### Calculated change in volume per atom and distance to the site's neighbours of point defects in crystals that contain aluminium

The 17 point defects in crystals that contain aluminium in the table are listed with their change in volume per atom and distance to the site's neighbours. These were obtained from calculations with PET-MAD-S 1.6 in UPET 0.3.1.

```
crystal    crystal structure                                                               defect  change in volume (%)  mean distance to neighbours (Å)
AlBiO3                   R3c                                                             12.5% Sn                 3.644                            2.036
Al2AsP                   R3m                                                             14.3% Sn                 2.029                            2.571
ZrAl3                 I4/mmm                                                              12.5% Y                 1.398                            2.961
Al4CuRu                 R-3m                                                               25% Zn                 1.056                            2.592
AlGa2SbP2               P3m1                                           Ge-doped, cell of 24 atoms                 0.993                            2.405
AlAgS2                  P3m1                                                             5.56% Se                 0.987                            2.494
AlInP2                 P-4m2                                                               25% Sn                 0.257                            2.544
Al4Cu                 I4/mmm                                           Ga-doped, cell of 25 atoms                 0.172                            2.829
AlRu                  P4/mmm  Ge-doped, −2.4% biaxial strain in the (001) plane, cell of 32 atoms                −0.120                            2.534
AlGaBAs3                P3m1                                           Zn-doped, cell of 36 atoms                −0.217                            2.370
Al2Ru                   Fddd                                                             3.12% Si                −0.271                            2.619
Mg5Al3                    C2                                                               10% Cd                −0.304                            3.031
Ga3AlAs4                Amm2                                                               25% Si                −0.521                            2.423
AlGa5P6                   Cm                                                             6.67% Si                −0.633                            2.287
MgAl7                   R-3m                                           Ag-doped, cell of 32 atoms                −0.986                            2.906
AlAg                 WC type                                                             8.33% Pd                −1.123                            2.818
Al3Ga4As7                 Cm                                           Be-doped, cell of 28 atoms                −2.078                            2.288
```

Sorting by the distance to the site's neighbours does not give any clear pattern in the change in volume per atom. The distance to the site's neighbours ranges from 2.036 Å for AlBiO3 with 12.5% Sn to 3.031 Å for Mg5Al3 with 10% Cd.